### Crystals that contain palladium: volume per atom and minimum direct gap

With CP2K, the volume per atom and minimum direct gap were computed at the optB88-vdW level for 11 crystals that contain palladium, which are collected in the following table.

| crystal | structure | volume per atom (Å³) | minimum direct gap (eV) |
|---|---|---|---|
| TiPdSn | half-Heusler | 20.3 | 1.2 |
| K2PdBr3Cl | Amm2 | 31.8 | 0.9 |
| Nb2Pd3Se8 | Pbam | 23.4 | 0.6 |
| Nb2Pd3S8 | Pbam | 20.4 | 0.8 |
| Cs2PdBr3Cl | Amm2 | 40.3 | 1.2 |
| ScPdSb | half-Heusler | 21.9 | 1.1 |
| ZrPdSn | half-Heusler | 22.1 | 1.0 |
| HfPdSn | half-Heusler | 21.7 | 1.3 |
| K2PdS2 | Immm | 24.1 | 1.5 |
| TiPdGe | half-Heusler | 17.8 | 1.4 |
| K2PdSe2 | Immm | 27.1 | 1.2 |

Among the listed crystals, the volume per atom of Cs2PdBr3Cl is largest and that of TiPdGe is smallest, with 40.3 Å³ and 17.8 Å³ respectively. In this table, the minimum direct gap does not follow the volume per atom in any clear way.